Calculated mean nearest-neighbour distance and minimum direct gap for films that contain silicon

This log entry collects the mean nearest-neighbour distance and minimum direct gap of 7 films that contain silicon, calculated at the PBE level in CP2K 2026.2.

```
crystal,crystal structure,film,mean nearest-neighbour distance (Å),minimum direct gap (eV)
SiO2(100),Pna2_1,10.3 Å,1.585,2.563
SrSiN2(010),P2_1/c,3.6 Å,1.859,1.497
SiSn2C(11-20),P3m1,3.9 Å,2.200,0.270
Si2GeC(11-20),P3m1,3.5 Å,1.934,0.185
ZrSiO4(001),I4_1/a,8.0 Å,1.746,4.074
SiGeO4(110),I4_1md,8.6 Å,1.781,2.523
Si2Ge2PN3O2(100),–,"10 Å, P at the surface",1.744,1.933
```

Sorting by mean nearest-neighbour distance roughly reverses the order by minimum direct gap, with a larger mean nearest-neighbour distance usually meaning a smaller minimum direct gap. Not every pair follows the tendency. The mean nearest-neighbour distance of SiSn2C(11-20) is larger than that of Si2GeC(11-20) (2.200 Å versus 1.934 Å), while its minimum direct gap of 0.270 eV is larger than the 0.185 eV of Si2GeC(11-20).

A pair worth recording: ZrSiO4(001) and Si2Ge2PN3O2(100), nearly matched in mean nearest-neighbour distance (1.746 Å, 1.744 Å) but clearly apart in minimum direct gap (4.074 eV, 1.933 eV). Range of mean nearest-neighbour distance: from 1.585 Å for SiO2(100) up to 2.200 Å for SiSn2C(11-20).